## Crystals that contain calcium compared by band gaps

We ran LDA calculations in FLEUR for 6 crystals that contain calcium, and the table gives their band gaps. Structural relaxation was done beforehand, with rev-vdW-DF2. The mean atomic mass is fixed by the chemical formula rather than computed.

| crystal | structure | band gap (eV) | mean atomic mass (u) |
|---|---|---|---|
| CaZnSn2Se4 | P4mm | 0.0 | 82.3 |
| CaTl2C2 | P-3m1 | 0.0 | 94.6 |
| Ca3SnI8 | P3m1 | 2.0 | 104.5 |
| Ca3SnBr8 | P3m1 | 2.2 | 73.2 |
| Ca3SnCl8 | P3m1 | 2.4 | 43.5 |
| CaSnCl4 | P4/nmm | 2.7 | 50.1 |

There is a tendency for the mean atomic mass to be lower in crystals whose band gap is larger. Compare Ca3SnI8 with CaZnSn2Se4. With 2.0 eV, Ca3SnI8 has a larger band gap than CaZnSn2Se4 (0.0 eV), and still its mean atomic mass of 104.5 u is higher than that of CaZnSn2Se4, which is 82.3 u. The band gap drops steadily along Ca3SnCl8 2.4 eV, Ca3SnBr8 2.2 eV, Ca3SnI8 2.0 eV, where a single element is replaced by the next one down its group.